The minimum direct gaps of crystals that contain hafnium

In the table below are the minimum direct gaps of 15 crystals that contain hafnium. These values were not taken from elsewhere but calculated by us with r2SCAN in Quantum ESPRESSO. The structures used here were relaxed beforehand with PBEsol. The column for mean atomic mass is derived from the formulas alone and required no calculation.

```json
[
  {"crystal": "BaNaHfNbO6", "structure": "F-43m", "minimum direct gap (eV)": 2.9, "mean atomic mass (u)": 53},
  {"crystal": "Cs2HfCl6", "structure": "Fm-3m", "minimum direct gap (eV)": 4.4, "mean atomic mass (u)": 73},
  {"crystal": "HfO2", "structure": "Pca2_1", "minimum direct gap (eV)": 4.8, "mean atomic mass (u)": 70},
  {"crystal": "ZrHfO4", "structure": "P-4m2", "minimum direct gap (eV)": 4.8, "mean atomic mass (u)": 56},
  {"crystal": "La2Hf2O7", "structure": "Cmc2_1", "minimum direct gap (eV)": 4.4, "mean atomic mass (u)": 68},
  {"crystal": "Hf2SN2", "structure": "P-3m1", "minimum direct gap (eV)": 2.2, "mean atomic mass (u)": 83},
  {"crystal": "HfPtSi", "structure": "half-Heusler", "minimum direct gap (eV)": 2.5, "mean atomic mass (u)": 134},
  {"crystal": "Zr2HfTiS8", "structure": "P-42m", "minimum direct gap (eV)": 0.9, "mean atomic mass (u)": 55},
  {"crystal": "HfZnN2", "structure": "I4_1/amd", "minimum direct gap (eV)": 1.8, "mean atomic mass (u)": 68},
  {"crystal": "HfSiO4", "structure": "Cmmm", "minimum direct gap (eV)": 2.2, "mean atomic mass (u)": 45},
  {"crystal": "ZrHf2TiO8", "structure": "Pmm2", "minimum direct gap (eV)": 2.9, "mean atomic mass (u)": 52},
  {"crystal": "MgHfN2", "structure": "I4_1/amd", "minimum direct gap (eV)": 0.9, "mean atomic mass (u)": 58},
  {"crystal": "Hf2NbAlO8", "structure": "Cmm2", "minimum direct gap (eV)": 3.0, "mean atomic mass (u)": 50},
  {"crystal": "SrHfO3", "structure": "I4/mcm", "minimum direct gap (eV)": 4.4, "mean atomic mass (u)": 63},
  {"crystal": "ZrHf2SiO8", "structure": "Pmm2", "minimum direct gap (eV)": 2.3, "mean atomic mass (u)": 50}
]
```

On average, the minimum direct gap is 1.6 eV among the 3 crystals that contain nitrogen, compared with 3.3 eV among the rest of the table. No consistent trend links the mean atomic mass to the minimum direct gap across these crystals.